### Calculated mean nearest-neighbour distance and longitudinal speed of sound for crystals that contain yttrium

The following 7 crystals that contain yttrium were calculated with MACE-MPA-0. The program was MACE. The table shows their mean nearest-neighbour distance and longitudinal speed of sound. The column for mean atomic mass is taken from the formula alone, not from the calculations.

```
crystal	structure	mean nearest-neighbour distance (Å)	mean atomic mass (u)	longitudinal speed of sound (km/s)
YAuSn	half-Heusler	2.92	134.9	3.9
Y3ScNi4Sb4	P-43m	2.71	86.1	5.1
LaYCu2O4	P2/m	1.96	52.4	5.6
YScTa2O8	P2	1.98	52.0	5.6
Y2Ti4AgAuO12	Pm	1.96	43.3	5.3
YSc2Al3N6	Cm	2.02	28.7	7.8
YAl5N6	C2/m	2.05	25.7	9.6
```

Among these crystals, the longitudinal speed of sound of YAl5N6 is highest, namely 9.6 km/s. That of YAuSn is lowest, namely 3.9 km/s. The mean atomic mass and the longitudinal speed of sound tend to move in opposite directions. Where the mean atomic mass is higher, the longitudinal speed of sound is mostly lower. LaYCu2O4 is an exception. Its mean atomic mass is higher than that of Y2Ti4AgAuO12 (52.4 u against 43.3 u). Yet its longitudinal speed of sound, 5.6 km/s, is higher than that of Y2Ti4AgAuO12, 5.3 km/s.

These calculations cannot tell us whether every crystal listed can be made. Some are known only on paper.